## Crystals of space group Imma: density, volume per atom and formation energy

Below you'll find density, volume per atom and formation energy for 16 crystals of space group Imma. These are calculated values. I used SIESTA 5.4.2 with PBEsol. The mean atomic mass follows from the formula alone. The calculations don't give it.

```
crystal   density (g/cm³)  volume per atom (Å³)  formation energy (eV/atom)  mean atomic mass (u)
VRu                   9.6                13.176                      −0.214                  76.0
LiCuAu                9.4                15.706                      −0.182                  89.2
AlCuRu                8.3                12.812                      −0.071                  63.9
CdPbTe2               7.9                30.084                      −0.291                 143.7
LaIn2                 7.4                27.643                      −0.546                 122.8
LaZn2                 7.3                20.568                      −0.304                  89.9
NbBiTe4               6.8                32.873                      −0.196                 135.4
LiCuPd                6.7                14.585                      −0.157                  59.0
BaIn2                 6.5                31.476                      −0.591                 122.3
NbSbTe4               6.4                31.435                      −0.190                 120.8
LiCuAg                6.3                15.792                       0.013                  59.5
TiVC2                 5.5                 9.332                      −0.765                  30.7
YAlO3                 5.4                10.140                      −3.584                  32.8
LiNiO2                5.1                 7.993                      −1.433                  24.4
PdMoS4                4.8                19.062                      −0.407                  55.1
MgZnSiO4              4.5                 9.591                      −2.545                  26.0
```

For volume per atom, NbBiTe4 is at the top with 32.873 Å³. LiNiO2 is at the bottom with 7.993 Å³. There is a rough trend. A higher mean atomic mass mostly comes with a larger volume per atom. It doesn't hold for every pair. VRu has a mean atomic mass of 76.0 u and PdMoS4 one of 55.1 u. Still, the volume per atom of VRu (13.176 Å³) is smaller than that of PdMoS4 (19.062 Å³). Likewise for AlCuRu and LiCuPd. For AlCuRu the mean atomic mass is 63.9 u, for LiCuPd it is 59.0 u. So AlCuRu has the higher mean atomic mass. But the volume per atom of AlCuRu (12.812 Å³) is smaller than that of LiCuPd (14.585 Å³). Of these crystals, 3 contain tellurium. Their mean volume per atom is 31.464 Å³, against 15.990 Å³ for the rest.